### Point defects in crystals that contain titanium compared by change in volume per atom and distance to the site's neighbours

The table below lists the change in volume per atom and distance to the site's neighbours of 10 point defects in crystals that contain titanium, calculated with r2SCAN in the unnamed code.

```
crystal    crystal structure                      defect  change in volume (%)  mean distance to neighbours (Å)
Ti                       hcp  Mg-doped, cell of 36 atoms                   0.4                            2.928
Ti3Al               P6_3/mmc  Sc-doped, cell of 24 atoms                   1.5                            2.917
TiSi2                 P6_222  Zr-doped, cell of 27 atoms                   2.2                            2.743
Ti3PtSi4                  Pm  Ta-doped, cell of 32 atoms                   0.3                            2.654
TiB2                  P6/mmm                    6.25% Nb                   0.5                            2.403
Hf2TiN3               P2_1/m   C-doped, cell of 24 atoms                   0.6                            2.226
Hf3TiN4                 C2/m   B-doped, cell of 48 atoms                   0.8                            2.214
SrTiO3                I4/mcm  Gd-doped, cell of 40 atoms                   4.1                            2.167
TiAlMo2C2           P6_3/mmc                     6.25% V                  -0.4                            2.034
TiO2                  rutile  Mo-doped, cell of 48 atoms                   0.7                            2.003
```

Mg-doped Ti has the largest distance to the site's neighbours in the table, at 2.928 Å, and Mo-doped TiO2 the smallest, at 2.003 Å. No clear link between the change in volume per atom and the distance to the site's neighbours shows up in these results.